Crystals that contain magnesium: calculated band gap, effective hole mass and effective electron mass

The table lists the band gap, effective hole mass and effective electron mass of 14 crystals that contain magnesium, as calculated with r2SCAN in Quantum ESPRESSO. All calculations were performed on structures previously relaxed with PBEsol.

\begin{tabular}{lrrr}
\hline
crystal & band gap (eV) & hole mass (mₑ) & electron mass (mₑ) \\
\hline
MgO (rock salt) & 5.49 & 0.9 & 0.355 \\
MgZnHgS3 (P3m1) & 1.21 & 0.4 & 0.154 \\
CsMgF3 (cubic perovskite) & 8.03 & 1.3 & 0.437 \\
Mg3P2 (P-3m1) & 1.62 & 0.3 & 0.337 \\
MgZn2Cd3S6 (P3m1) & 1.88 & 0.5 & 0.189 \\
MgCd2S3 (P3m1) & 1.97 & 0.5 & 0.189 \\
BaMg2P2 (P-3m1) & 1.50 & 0.4 & 0.400 \\
MgS (P6\_3mc) & 4.09 & 0.8 & 0.272 \\
MgCdHgS3 (P3m1) & 1.02 & 0.3 & 0.131 \\
MgAl2C2 (P-3m1) & 2.07 & 0.6 & 0.355 \\
MgMoN2 (P6\_3/mmc) & 0.85 & 0.4 & 0.586 \\
MgBeHgS3 (P3m1) & 1.62 & 0.6 & 0.223 \\
MgHg3S4 (Pm) & 0.50 & 0.2 & 0.074 \\
MgS (rock salt) & 3.55 & 0.5 & 0.350 \\
\hline
\end{tabular}

Where the band gap is larger, the effective hole mass is mostly larger too. Against the trend, a larger band gap is found for Mg3P2 than for MgZnHgS3 (1.62 eV and 1.21 eV), whereas the effective hole mass of Mg3P2 is smaller: 0.3 mₑ, compared with 0.4 mₑ. A mean band gap of 1.09 eV is found for the 4 crystals that contain mercury, compared with 3.10 eV for the rest. The band gap ranges from 0.50 eV for MgHg3S4 to 8.03 eV for CsMgF3.